vdW-DF calculations in SIESTA gave the band gap, density and volume per atom listed here for 12 crystals that contain gallium. The mean atomic mass came from the formula, not from the calculations.

```
crystal     structure  band gap (eV)  density (g/cm³)  volume per atom (Å³)  mean atomic mass (u)
GaCuO2       P6_3/mmc           0.68            5.743                  11.9                 41.32
GaInP2           P3m1           0.32            4.079                  25.1                 61.62
Al3GaO6            R3           4.28            4.382                   9.3                 24.67
Sc3AlGaN5          Cm           1.01            4.561                  11.0                 30.16
AlGaIn2P4        Fmm2           1.03            3.775                  24.8                 56.28
AlGaIn2Sb4       Fmm2           0.00            4.782                  35.3                101.67
ScAlGa2N4         R3m           1.22            5.405                  10.3                 33.43
LuGaFeO4          R3m           0.00            6.637                  13.0                 52.08
ScAl2GaO6          R3           4.19            4.321                  10.2                 26.46
AlGaIn2N4        Fmm2           0.74            5.643                  14.1                 47.80
LaGaO3         I4/mcm           2.78            6.739                  12.6                 51.33
GaAlN2          P-4m2           2.69            4.486                  11.5                 31.18
```

Where the mean atomic mass was higher, the volume per atom was mostly larger too. The comparison of ScAlGa2N4 with Sc3AlGaN5 ran the other way. With 33.43 u against 30.16 u, ScAlGa2N4 had the higher mean atomic mass, yet its volume per atom of 10.3 Å³ was smaller than the 11.0 Å³ of Sc3AlGaN5. The volume per atom ranged from 9.3 Å³ for Al3GaO6 to 35.3 Å³ for AlGaIn2Sb4.